**Volume per atom and maximum atomic spin moment for crystals that contain manganese**

We calculated the volume per atom and maximum atomic spin moment of 13 crystals that contain manganese. The method was PBE, and the program was VASP. The results are in the table.

```
crystal,volume per atom (Å³),max. spin moment of an atom (μB)
MnCoF4 (Cmm2),12.74,4.54
Mn2ZnCdTe4 (R3m),32.45,4.30
MnCuGe2O6 (R3),10.43,3.97
MnHg2ReO6 (Fm-3m),12.41,3.62
Mg7MnAs4 (P-42m),23.17,3.38
Ti2MnCo3 (Pmma),12.79,3.23
Mn3CuAs2 (Pnma),13.72,3.01
MnFe4B2P (I4/mcm),9.62,2.17
Y3Mn13C2 (P6/mmm),13.45,1.79
Mn4Al3C2 (P4/mmm),10.23,0.66
SrMn12Fe (Fm-3c),12.51,0.01
TiMn2 (P6_3/mmc),12.60,0.01
MnAl12Fe (Amm2),15.20,0.00
```

The largest volume per atom belonged to Mn2ZnCdTe4. It came to 32.45 Å³. The smallest belonged to MnFe4B2P, at 9.62 Å³. We looked for a link between volume per atom and maximum atomic spin moment. The table showed none that was clear. MnHg2ReO6 and SrMn12Fe had nearly the same volume per atom, 12.41 Å³ and 12.51 Å³. Their maximum atomic spin moment differed clearly: 3.62 μB against 0.01 μB.